This table shows the volume per atom and formation energy of 8 crystals of space group Cm. None of the values is measured: all were calculated in GPAW 26.7.0 with PBEsol.

```
crystal     volume per atom (Å³)  formation energy (eV/atom)
Si7GeC6                    11.85                       0.453
Ni7IrSi8                   12.21                      −0.604
Si7Pb                      21.99                       0.178
NaLiAs2Se4                 22.35                      −0.519
MnCdPI                     23.70                      −0.077
AlIn4As2P3                 25.25                      −0.269
Cs3Rb5O4                   32.52                      −0.993
CsSrBr3                    41.48                      −2.140
```

Among the crystals in the table, CsSrBr3 has the largest volume per atom (41.48 Å³), and Si7GeC6 has the smallest volume per atom (11.85 Å³). There is a tendency in the table for the formation energy to be lower where the volume per atom is larger.

An exception is MnCdPI. Its volume per atom (23.70 Å³) is larger than that of Ni7IrSi8 (12.21 Å³), while its formation energy (−0.077 eV/atom) is higher than that of Ni7IrSi8 (−0.604 eV/atom). If we take the 3 crystals that contain silicon, their mean volume per atom is 15.35 Å³. For the remaining crystals it is 29.06 Å³.